### Calculated maximum atomic spin moment and maximum gap near the Fermi level for point defects in crystals that contain oxygen

The maximum atomic spin moment and maximum gap near the Fermi level given below for 11 point defects in crystals that contain oxygen come from calculations with LAK in VASP. The geometries used here come from earlier relaxations with LDA.

| crystal | crystal structure | defect | max. spin moment of an atom (μB) | max. gap near the Fermi level (eV) |
|---|---|---|---|---|
| Si3GeO8 | C2/m | Si vacancy (site 2 of 2), cell of 35 atoms | 0.409 | 4.949 |
| LaYTa2O8 | C2 | Y-on-Ta antisite (site 2 of 2), cell of 24 atoms | 0.482 | 3.900 |
| Ba3TiO5 | I4/mcm | Ba vacancy (10-fold site), cell of 35 atoms | 0.401 | 3.764 |
| ZrHfO4 | P-4m2 | Hf vacancy, +2.4% biaxial strain in the (001) plane, cell of 47 atoms | 0.619 | 3.552 |
| Sr2MgWO6 | I4/m | Mg vacancy, cell of 39 atoms | 0.186 | 3.496 |
| MgSiO3 | C2/m | N-doped, cell of 30 atoms | 0.577 | 3.313 |
| CaHf2O5 | Cmcm | N-doped, cell of 32 atoms | 0.577 | 3.042 |
| TaAlSi2O8 | I-4m2 | Si vacancy (site 2 of 2), cell of 23 atoms | 0.923 | 2.986 |
| Ta2O5 | Cmmm | 25% Zr | 0.217 | 2.786 |
| LuAlO3 | R32 | 4.17% P | 0.285 | 2.013 |
| KLiMnO2 | C2/m | Fe-doped, cell of 30 atoms | 4.332 | 1.129 |

Across this set, knowing the maximum gap near the Fermi level of a crystal says little about its maximum atomic spin moment.